### Comparing electron affinity, ionisation energy and minimum direct gap in single layers

Using GPAW with PBE, the electron affinity, ionisation energy and minimum direct gap were calculated for 17 single layers. The table below shows what came out. The crystal structures used here were relaxed beforehand with a different method, PBEsol.

```json
[
  {"crystal": "InClO", "electron affinity (eV)": 4.8, "ionisation energy (eV)": 7.66, "minimum direct gap (eV)": 3.04},
  {"crystal": "Li3Ga2InS6", "electron affinity (eV)": 4.4, "ionisation energy (eV)": 6.93, "minimum direct gap (eV)": 2.49},
  {"crystal": "GaIn2Se3", "electron affinity (eV)": 4.2, "ionisation energy (eV)": 5.89, "minimum direct gap (eV)": 1.85},
  {"crystal": "HgPSeS2", "electron affinity (eV)": 4.1, "ionisation energy (eV)": 5.92, "minimum direct gap (eV)": 1.78},
  {"crystal": "WMo2S6", "electron affinity (eV)": 4.1, "ionisation energy (eV)": 5.85, "minimum direct gap (eV)": 1.73},
  {"crystal": "InTe", "electron affinity (eV)": 3.5, "ionisation energy (eV)": 5.17, "minimum direct gap (eV)": 1.71},
  {"crystal": "NbReS4", "electron affinity (eV)": 4.4, "ionisation energy (eV)": 5.75, "minimum direct gap (eV)": 1.64},
  {"crystal": "PdSeO3", "electron affinity (eV)": 4.1, "ionisation energy (eV)": 5.26, "minimum direct gap (eV)": 1.39},
  {"crystal": "Bi2Te2S", "electron affinity (eV)": 4.4, "ionisation energy (eV)": 5.38, "minimum direct gap (eV)": 1.35},
  {"crystal": "Bi2Se3", "electron affinity (eV)": 4.4, "ionisation energy (eV)": 5.56, "minimum direct gap (eV)": 1.23},
  {"crystal": "HgBiSeS2", "electron affinity (eV)": 4.2, "ionisation energy (eV)": 5.02, "minimum direct gap (eV)": 1.00},
  {"crystal": "ZrSn2Se6", "electron affinity (eV)": 5.5, "ionisation energy (eV)": 5.85, "minimum direct gap (eV)": 0.83},
  {"crystal": "CdBiSe2Cl", "electron affinity (eV)": 4.9, "ionisation energy (eV)": 5.66, "minimum direct gap (eV)": 0.81},
  {"crystal": "Zr4Se3S5", "electron affinity (eV)": 5.3, "ionisation energy (eV)": 5.83, "minimum direct gap (eV)": 0.61},
  {"crystal": "HfSe3", "electron affinity (eV)": 4.9, "ionisation energy (eV)": 5.15, "minimum direct gap (eV)": 0.59},
  {"crystal": "BePTe3", "electron affinity (eV)": 4.4, "ionisation energy (eV)": 4.80, "minimum direct gap (eV)": 0.36},
  {"crystal": "TiPtSe2S2", "electron affinity (eV)": 5.1, "ionisation energy (eV)": 5.28, "minimum direct gap (eV)": 0.22}
]
```

As a rule, crystals with a larger minimum direct gap also have a higher ionisation energy, though the rule does not hold in every case. One exception is given by InTe and Zr4Se3S5, with values of minimum direct gap of 1.71 eV and 0.61 eV and values of ionisation energy of 5.17 eV and 5.83 eV. Here the crystal with the larger minimum direct gap, InTe, has the lower ionisation energy. The ionisation energy spans a range from 4.80 eV for BePTe3 up to 7.66 eV for InClO. These are the lowest and highest values in the table. Taking the mean ionisation energy over the 4 crystals that contain indium gives 6.41 eV. For the remaining crystals, the mean is 5.49 eV.